Calculated with PBE in the unnamed code, the defect formation energy and gap between filled and empty levels of 11 point defects in crystals that contain lead are set out below.

```
crystal      crystal structure                                               defect  defect formation energy (eV)  gap between filled and empty levels (eV)
ScNbPb2O6                 Amm2           O vacancy (next to 2 Sc), cell of 29 atoms                         4.659                                      1.08
Ca3PbF8                 P4/mmm           Ca vacancy (site 2 of 2), cell of 23 atoms                        10.949                                      1.02
HfTiPb2O6                 P4mm           O vacancy (next to 1 Hf), cell of 29 atoms                         4.928                                      0.91
ZrTi2Pb3O9                P4mm            O vacancy (site 1 of 6), cell of 29 atoms                         5.115                                      0.73
Pb4TeSeS2                  R3m     Te-on-S antisite (site 2 of 2), cell of 32 atoms                         0.512                                      0.49
Pb7SeS6                   C2/m                     S interstitial, cell of 29 atoms                         1.386                                      0.38
SnPbTe2                   C2/m                  Sn-on-Pb antisite, cell of 32 atoms                         0.253                                      0.34
SiGe2Pb3C6                P31m  C vacancy (next to 1 Ge and 3 Pb), cell of 35 atoms                        -1.285                                      0.03
PbO                          –                  Pb vacancy, sheet, cell of 35 atoms                         1.987                                      0.00
PbSe                 rock salt                     F interstitial, cell of 33 atoms                        -1.728                                      0.00
Zn3Cd2PbSe6                 Cm           Cd vacancy (site 1 of 2), cell of 35 atoms                         2.741                                      0.00
```

On the whole, a larger gap between filled and empty levels goes with a higher defect formation energy. Compare the Te-on-S antisite in Pb4TeSeS2 with the Cd vacancy in Zn3Cd2PbSe6: the gap between filled and empty levels is 0.49 eV for the Te-on-S antisite in Pb4TeSeS2 and 0.00 eV for the Cd vacancy in Zn3Cd2PbSe6, so larger for the Te-on-S antisite in Pb4TeSeS2, whereas the defect formation energy of the Te-on-S antisite in Pb4TeSeS2, 0.512 eV, is lower than that of the Cd vacancy in Zn3Cd2PbSe6, 2.741 eV. The comparison of the Sn-on-Pb antisite in SnPbTe2 with the Pb vacancy in PbO gives a further exception. The gap between filled and empty levels is 0.34 eV for the Sn-on-Pb antisite in SnPbTe2 and 0.00 eV for the Pb vacancy in PbO, so the Sn-on-Pb antisite in SnPbTe2 has the larger gap between filled and empty levels, yet its defect formation energy of 0.253 eV is lower than the value of 1.987 eV for the Pb vacancy in PbO. The highest defect formation energy in the table belongs to the Ca vacancy in Ca3PbF8, at 10.949 eV, and the lowest to the F interstitial in PbSe, at -1.728 eV.

Only neutral defects are included, and their energies are stated relative to the pure elements as the source and sink of atoms.